For each of the 9 point defects in crystals that contain silver below, the change in volume per atom and substitution energy were calculated with PET-OMAD-S, using UPET.

```
crystal,crystal structure,defect,change in volume (%),substitution energy (eV)
Ag5Pb2O6,P-31m,"Cu-doped, cell of 26 atoms",-1.8,-0.283
AgAu2Sn,P-6m2,"Al-doped, cell of 32 atoms",-1.4,-0.185
AlAgO2,P6_3/mmc,"Cu-doped, cell of 32 atoms",-1.2,-0.199
In2Ag9Sn,P2/m,"Mg-doped, cell of 24 atoms",0.5,-0.499
Mg2Cd3Ag3,P-6m2,"In-doped, cell of 24 atoms",0.7,0.098
InAgSe2,R-3m,"Te-doped, cell of 52 atoms",0.8,0.402
Ag3Sb,Pmm2,"Cd-doped, cell of 32 atoms",0.9,-0.087
Li4Ag2PbBi,R3m,"Al-doped, cell of 32 atoms",1.0,1.022
La2Al6AgAu,P4mm,"In-doped, cell of 30 atoms",1.2,0.117
```

The change in volume per atom ranges from -1.8 % for Cu-doped Ag5Pb2O6 to 1.2 % for In-doped La2Al6AgAu. On the whole, the change in volume per atom tends to be larger where the substitution energy is higher. Al-doped AgAu2Sn does not follow this pattern: its substitution energy is higher than that of Mg-doped In2Ag9Sn (-0.185 eV against -0.499 eV), yet its change in volume per atom is smaller (-1.4 % against 0.5 %). The energies listed are for neutral defects, and the atoms removed or added are exchanged with the pure elements.